Each of the 8 crystals of space group Pmma in the table has its volume per atom, band gap and density from a calculation with HSE06, run in VASP.

\begin{tabular}{lrrr}
\hline
crystal & volume per atom (Å³) & band gap (eV) & density (g/cm³) \\
\hline
AgHgSI & 30.486 & 2.273 & 6.37 \\
AgHgSCl & 26.802 & 2.585 & 5.82 \\
SiSn & 26.800 & 0.273 & 4.55 \\
Ba2SO & 25.976 & 2.287 & 5.16 \\
SnSiO4 & 21.941 & 4.335 & 2.66 \\
AlHgNO & 15.922 & 3.237 & 6.72 \\
ZrTiO4 & 12.777 & 3.621 & 4.40 \\
KNaNb2O6 & 12.372 & 2.925 & 4.62 \\
\hline
\end{tabular}

SnSiO4 has the largest band gap in the table, 4.335 eV, and SiSn has the smallest, at 0.273 eV. There is a tendency for the band gap to be smaller in crystals whose volume per atom is larger.

Compare SnSiO4 with KNaNb2O6: a larger volume per atom for SnSiO4 (21.941 Å³ against 12.372 Å³) comes with a larger band gap (4.335 eV against 2.925 eV). A mean band gap of 3.281 eV holds for the 5 crystals that contain oxygen, against 1.710 eV for the rest.